Below are 8 crystals of space group Imm2. Their density, volume per atom and minimum direct gap come from PBEsol calculations run in Quantum ESPRESSO.

```
crystal      density (g/cm³)  volume per atom (Å³)  minimum direct gap (eV)
Al3As2P                 3.29                 22.00                     1.46
GaIn4P5                 4.69                 24.21                     0.66
ZnCd2SeS2               5.02                 23.89                     1.00
GaIn4As2P3              5.05                 25.38                     0.17
Al2Ga2InSb5             5.09                 29.94                     0.28
Cd3SeS2                 5.13                 25.90                     0.73
SrZrAl2O6               5.31                 10.29                     3.50
BaCaZr2O6               5.49                 13.78                     3.73
```

The volume per atom and the minimum direct gap tend to run against each other. A larger volume per atom usually comes with a smaller minimum direct gap. Compare Al2Ga2InSb5 and GaIn4As2P3: the volume per atom is 29.94 Å³ for Al2Ga2InSb5 and 25.38 Å³ for GaIn4As2P3, while the minimum direct gap is 0.28 eV and 0.17 eV. So here the larger volume per atom goes with the larger minimum direct gap. No crystal here has a minimum direct gap above that of BaCaZr2O6, which is 3.73 eV, and none has one below that of GaIn4As2P3, which is 0.17 eV.